Formation energy, lattice parameter a and density of crystals of space group P3m1 that contain nitrogen

For this exercise I calculated the formation energy, lattice parameter a and density of 12 crystals of space group P3m1 that contain nitrogen with r2SCAN, running the unnamed code, and collected the results in the table below. The mean atomic mass in the table is not a result of the calculations. It follows from the formula alone.

<table>
<tr><th>crystal</th><th>mean atomic mass (u)</th><th>formation energy (eV/atom)</th><th>a (Å)</th><th>density (g/cm³)</th></tr>
<tr><td>Nb2MoCN2</td><td>53.63</td><td>-0.693</td><td>3.111</td><td>8.28</td></tr>
<tr><td>TiNbMo2N4</td><td>48.59</td><td>-0.950</td><td>2.868</td><td>7.98</td></tr>
<tr><td>AlGa2AsN2</td><td>44.89</td><td>-0.510</td><td>3.399</td><td>5.21</td></tr>
<tr><td>TaWMo2CN3</td><td>76.34</td><td>-0.517</td><td>2.874</td><td>12.28</td></tr>
<tr><td>Ga3BP2N2</td><td>38.74</td><td>0.117</td><td>3.402</td><td>4.53</td></tr>
<tr><td>Zr2HfCN2</td><td>66.83</td><td>-1.692</td><td>3.261</td><td>9.07</td></tr>
<tr><td>AlGa3In2N6</td><td>45.82</td><td>-0.532</td><td>3.277</td><td>6.05</td></tr>
<tr><td>AlGa2N3</td><td>34.74</td><td>-0.974</td><td>3.157</td><td>5.22</td></tr>
<tr><td>HfNbMo2N4</td><td>64.92</td><td>-0.863</td><td>2.969</td><td>10.21</td></tr>
<tr><td>TaNbN</td><td>95.95</td><td>-0.923</td><td>3.098</td><td>11.80</td></tr>
<tr><td>AlIn3PN3</td><td>55.55</td><td>-0.261</td><td>3.558</td><td>5.64</td></tr>
<tr><td>Ga2InBN4</td><td>40.14</td><td>-0.265</td><td>3.137</td><td>6.04</td></tr>
</table>

- Of all entries, AlIn3PN3 has the largest lattice parameter a, at 3.558 Å, and TiNbMo2N4 the smallest, at 2.868 Å.
- On the whole, lattice parameter a falls as density rises in this table, though not in every case.
- Among the exceptions I count TaNbN and TiNbMo2N4. Here the crystal with the higher density, TaNbN (11.80 g/cm³ against 7.98 g/cm³), has the larger lattice parameter a (3.098 Å against 2.868 Å).

Keep in mind that these calculations say nothing about whether each crystal can actually be made. Some are known only on paper.